# Computed mean nearest-neighbour distance, density and band gap for a set of crystals that contain gallium

Listed below are the mean nearest-neighbour distance, density and band gap of 7 crystals that contain gallium, as obtained from calculations at the optB88-vdW level with Quantum ESPRESSO. It should be added that the mean atomic mass follows from the formula alone and is not an outcome of the calculations.

```
crystal               mean nearest-neighbour distance (Å)  density (g/cm³)  mean atomic mass (u)  band gap (eV)
NbGaCl6 (R-3)                                      2.4525            2.923                    47            1.2
NbGaBr6 (R-3)                                      2.6099            4.317                    80            0.6
ScGaSb2 (P3m1)                                     2.7355            4.517                    90            0.4
GaInSb2 (P3m1)                                     2.7346            5.405                   107            0.0
LiGaTe2 (R3m)                                      2.6232            4.580                    83            0.0
Li2GaPd (F-43m)                                    2.6331            5.613                    48            0.0
AlGaC (half-Heusler)                               2.3983            4.250                    36            0.0
```

- The data suggest a general tendency: where the mean atomic mass is higher, the mean nearest-neighbour distance is usually larger too.
- One departure from the trend concerns NbGaBr6 and Li2GaPd. With 80 u against 48 u, NbGaBr6 has the higher mean atomic mass, but its mean nearest-neighbour distance (2.6099 Å) is smaller than that of Li2GaPd (2.6331 Å).
- With a mean nearest-neighbour distance of 2.7355 Å, ScGaSb2 stands at the top of the set. AlGaC stands at the bottom, with 2.3983 Å.